Computed mean nearest-neighbour distance, density and maximum atomic spin moment for a set of crystals of space group P-6m2

Calculations with PBEsol in the unnamed code yielded the mean nearest-neighbour distance, density and maximum atomic spin moment of 10 crystals of space group P-6m2, which are listed below.

| crystal | mean nearest-neighbour distance (Å) | density (g/cm³) | max. spin moment of an atom (μB) |
|---|---|---|---|
| Y2MnNiO6 | 1.95 | 5.363 | 2.942 |
| GaFe2Si | 2.38 | 6.515 | 1.534 |
| TiPd6Si3Ge3 | 2.50 | 8.253 | 0.512 |
| V3Fe3Sn2 | 2.53 | 8.255 | 1.859 |
| FeCo5 | 2.44 | 9.259 | 2.142 |
| Co12Pd3Ir | 2.46 | 10.877 | 1.826 |
| Gd2GaAu2P | 2.70 | 10.922 | 6.973 |
| Gd2GaAu2Sb | 2.79 | 11.128 | 6.969 |
| Gd2GaAu2As | 2.74 | 11.181 | 6.963 |
| Gd2GaAu2Bi | 2.85 | 11.980 | 7.030 |

The maximum atomic spin moment is largest for Gd2GaAu2Bi (7.030 μB) and smallest for TiPd6Si3Ge3 (0.512 μB). The maximum atomic spin moment tends to be larger where the density is higher, although the trend is not strict.

An exception is Co12Pd3Ir: its density (10.877 g/cm³) is higher than that of Y2MnNiO6 (5.363 g/cm³), yet its maximum atomic spin moment (1.826 μB) is smaller than that of Y2MnNiO6 (2.942 μB). A similar density does not imply a similar maximum atomic spin moment, as Co12Pd3Ir (10.877 g/cm³, 1.826 μB) and Gd2GaAu2P (10.922 g/cm³, 6.973 μB) show.